# Results for crystals with the rutile structure that contain fluorine: lattice parameter c and maximum zone-centre phonon frequency without LO shift

I ran SevenNet-0 calculations in SevenNet for 6 crystals with the rutile structure that contain fluorine, and the table gives the resulting lattice parameter c and maximum zone-centre phonon frequency without LO shift.

```
crystal	c (Å)	max. phonon at Γ, no LO shift (cm⁻¹)
ZnF2	3.19	475.70
MgF2	3.09	466.90
NiF2	3.09	457.53
MnF2	3.35	404.18
FeF2	3.32	364.60
PdF2	3.48	310.50
```

The maximum zone-centre phonon frequency without LO shift and the lattice parameter c tended to move in opposite directions: where the maximum zone-centre phonon frequency without LO shift was higher, the lattice parameter c was mostly smaller. One exception was ZnF2: its maximum zone-centre phonon frequency without LO shift was higher than that of NiF2 (475.70 cm⁻¹ against 457.53 cm⁻¹), yet its lattice parameter c was larger (3.19 Å against 3.09 Å).